Calculated density of states near the Fermi level and distance to the site's neighbours of point defects in crystals that contain carbon

This table collects PBEsol results for the density of states near the Fermi level and distance to the site's neighbours of 11 point defects in crystals that contain carbon. I performed the calculations with VASP 6.6.1.

```
crystal     crystal structure                      defect  DOS within 0.4 eV of the Fermi level (states/eV per atom)  mean distance to neighbours (Å)
Si2GeC                  P-4m2                       25% B                                                       0.23                            2.000
MoSiC2                  P-4m2                     12.5% B                                                       0.54                            2.075
NbWSiC                   Pmm2                     12.5% N                                                       0.42                            2.188
Hf5Al2C3                 R-3m                    6.67% Nb                                                       0.29                            2.192
TiNbCN                 P4/mmm  Pb-doped, cell of 32 atoms                                                       0.38                            2.266
NbSi2C3                  P3m1                     11.1% Y                                                       0.31                            2.269
HfTaC2                   R-3m  Zr-doped, cell of 28 atoms                                                       0.27                            2.303
Hf2Ta3C5                 R-3m                       20% O                                                       0.35                            2.316
ZrHfCN                    R3m                    6.25% Pb                                                       0.18                            2.438
Ta3Nb3B4C2              P-3m1  Cl-doped, cell of 36 atoms                                                       0.29                            2.546
TiNbAlC                 P-6m2                    12.5% Sn                                                       0.35                            2.973
```

No consistent trend links the distance to the site's neighbours to the density of states near the Fermi level among these crystals.